Minimum direct gap, effective electron mass and effective hole mass of crystals that contain oxygen

This table gives calculated minimum direct gap, effective electron mass and effective hole mass for 12 crystals that contain oxygen. The method is PBE+D3(BJ), and the calculations were done in GPAW. The mean atomic mass comes from the formula alone, not from the calculations.

```
crystal	minimum direct gap (eV)	electron mass (mₑ)	mean atomic mass (u)	hole mass (mₑ)
NaBH4O4 (P2_1/c)	5.17	0.5	10	6.35
Si3As2O9 (P6_3/m)	5.02	1.6	27	3.11
ZnSiO3 (C2/m)	2.75	0.4	28	1.48
MgGeO2 (P4mm)	2.06	0.8	32	1.24
MgSnO2 (P4mm)	1.93	0.5	44	1.69
ZnPb3O4 (P4mm)	1.77	0.5	94	1.84
CaSnO2 (P4mm)	1.75	0.4	48	1.00
ZnSnO2 (P2_1/m)	1.40	0.4	54	1.33
MgSnO2 (Amm2)	1.27	0.2	44	0.62
SrSnO2 (P4mm)	1.23	0.4	60	0.66
CdSnO2 (Cm)	0.88	0.2	66	0.30
MgCd2Sn3O6 (P4mm)	0.86	1.2	58	0.91
```

At one end of the effective hole mass column stands NaBH4O4 with 6.35 mₑ. At the other end stands CdSnO2 with 0.30 mₑ. Crystals with a larger minimum direct gap tend to have a larger effective hole mass as well.

Compare ZnSiO3 with ZnPb3O4. With 2.75 eV against 1.77 eV, ZnSiO3 has the larger minimum direct gap. Its effective hole mass, however, is smaller, at 1.48 mₑ against 1.84 mₑ. Of the crystals listed, 7 contain tin. Their mean effective hole mass is 0.93 mₑ, while the remaining crystals average 2.80 mₑ.